Using VASP with HSE06, we calculated the band gap and lattice parameter a of 14 crystals of space group P3m1 that contain arsenic. The table summarises these values.

| crystal | band gap (eV) | a (Å) |
|---|---|---|
| Al6SbAs4P | 1.2 | 4.04 |
| Al2Ga4As3P3 | 1.8 | 3.93 |
| Ga2SbAs | 0.0 | 4.17 |
| Al5InAs6 | 1.8 | 4.05 |
| Al2SbAs | 1.0 | 4.18 |
| CaMg2AsP | 2.0 | 4.29 |
| Mg2ZnAs2 | 1.0 | 4.15 |
| Ga6SbAs4P | 0.4 | 4.03 |
| Al3Ga2InAs6 | 1.2 | 4.05 |
| GaAlAs2 | 1.7 | 4.00 |
| In2SbAs | 0.0 | 4.47 |
| Mg2HgAs2 | 0.4 | 4.27 |
| SrMg2AsP | 2.0 | 4.35 |
| BaMg2AsP | 1.7 | 4.42 |

The band gap does not follow the lattice parameter a in any clear way across this table. The mean lattice parameter a is 4.04 Å among the 6 crystals that contain aluminium and 4.27 Å among the rest.